# Calculated band gaps of crystals of space group R3 that contain oxygen

This page gives calculated band gaps for 11 crystals of space group R3 that contain oxygen. The calculations were done in SIESTA at the PBEsol level. The mean atomic mass column is taken from the formula rather than from the calculations.

<table>
<tr><th>crystal</th><th>band gap (eV)</th><th>mean atomic mass (u)</th></tr>
<tr><td>TiCo2SnO6</td><td>0.00</td><td>38</td></tr>
<tr><td>TiFe3O6</td><td>0.00</td><td>31</td></tr>
<tr><td>LaFe2SbO6</td><td>0.00</td><td>47</td></tr>
<tr><td>Mg2CdHg3O6</td><td>0.00</td><td>72</td></tr>
<tr><td>MnFeSb2O6</td><td>0.00</td><td>45</td></tr>
<tr><td>HfZn2GeO6</td><td>2.82</td><td>48</td></tr>
<tr><td>YAl2InO6</td><td>3.34</td><td>35</td></tr>
<tr><td>Al3InO6</td><td>3.70</td><td>29</td></tr>
<tr><td>Sc3AlO6</td><td>4.34</td><td>26</td></tr>
<tr><td>Li7TaO6</td><td>4.43</td><td>23</td></tr>
<tr><td>Al3GaO6</td><td>4.74</td><td>25</td></tr>
</table>

The 4 crystals that contain aluminium have a mean band gap of 4.03 eV, the others one of 1.04 eV. On the whole, the band gap and the mean atomic mass move in opposite directions: a larger band gap tends to come with a lower mean atomic mass. HfZn2GeO6 and TiCo2SnO6 do not follow this. The band gap of HfZn2GeO6 is larger (2.82 eV versus 0.00 eV), but its mean atomic mass of 48 u is higher than the 38 u of TiCo2SnO6. As is usual for PBEsol, the band gaps here are likely smaller than measured values.